Maximum atomic spin moment and band gap calculated for crystals that contain manganese

The following table contains calculated values of maximum atomic spin moment and band gap for 15 crystals that contain manganese. The calculations were carried out in the unnamed code with HSE06.

```
crystal	max. spin moment of an atom (μB)	band gap (eV)
CaMnF6 (Fm-3m)	2.64	5.57
SrMnF6 (Fm-3m)	2.65	5.68
MnB (I4_1/amd)	3.00	0.00
Mn3CuO4 (Fmmm)	3.14	0.00
KLiMnCl6 (P312)	3.24	2.43
MnAlCo2 (Heusler)	3.95	0.00
MnCoRhGe (F-43m)	3.96	0.00
MnCo (CsCl type)	4.02	0.00
MnAlNi2 (Heusler)	4.13	0.00
Mn3Ge (Pm-3n)	4.14	0.00
MnIr (P4/mmm)	4.19	0.00
MnNi4Ge3 (Im-3m)	4.21	0.00
MgMnCu4Si2S8 (Pm)	4.47	2.81
Mn2FeC6N6 (P-31m)	4.49	4.75
MnTe (zinc blende)	4.72	1.68
```

The largest maximum atomic spin moment in the table is found for MnTe (4.72 μB), and the smallest maximum atomic spin moment for CaMnF6 (2.64 μB). From these values, no clear connection between band gap and maximum atomic spin moment can be drawn.